Using the unnamed code with PBE, I obtained mean nearest-neighbour distance and surface energy for 9 films that contain tin. These are listed in the table.

```
crystal            crystal structure    film  mean nearest-neighbour distance (Å)  surface energy (J/m²)
MgSnO3(11-20)                    R-3  10.7 Å                               2.0320                  1.418
Si4Ge2SnC3(11-20)                R3m   5.3 Å                               2.0246                  0.754
NaSnP(11-20)                  P6_3mc   5.9 Å                               2.6521                  0.484
Ge2Sn3C(11-20)                  P3m1   8.3 Å                               2.4308                  0.463
InSn(010)                       Cmme   4.6 Å                               3.1636                  0.384
CuAgSn(001)                   I4/mmm   6.4 Å                               2.7246                  0.382
Na6ZnSn2(010)                   C2/m  11.0 Å                               2.9597                  0.347
NiAuSn8(010)                    C222  11.6 Å                               2.7277                  0.310
Tl2SnCl6(111)                  Fm-3m  11.9 Å                               2.6634                  0.025
```

Of all the crystals, InSn(010) has the largest mean nearest-neighbour distance, at 3.1636 Å, and Si4Ge2SnC3(11-20) has the smallest, at 2.0246 Å. The mean nearest-neighbour distance and the surface energy tend to move in opposite directions: a larger mean nearest-neighbour distance usually comes with a lower surface energy. An exception is InSn(010): its mean nearest-neighbour distance (3.1636 Å) is larger than that of Tl2SnCl6(111) (2.6634 Å), yet its surface energy (0.384 J/m²) is higher than that of Tl2SnCl6(111) (0.025 J/m²). Although the mean nearest-neighbour distance of MgSnO3(11-20) (2.0320 Å) is close to that of Si4Ge2SnC3(11-20) (2.0246 Å), their surface energies differ clearly, at 1.418 J/m² and 0.754 J/m².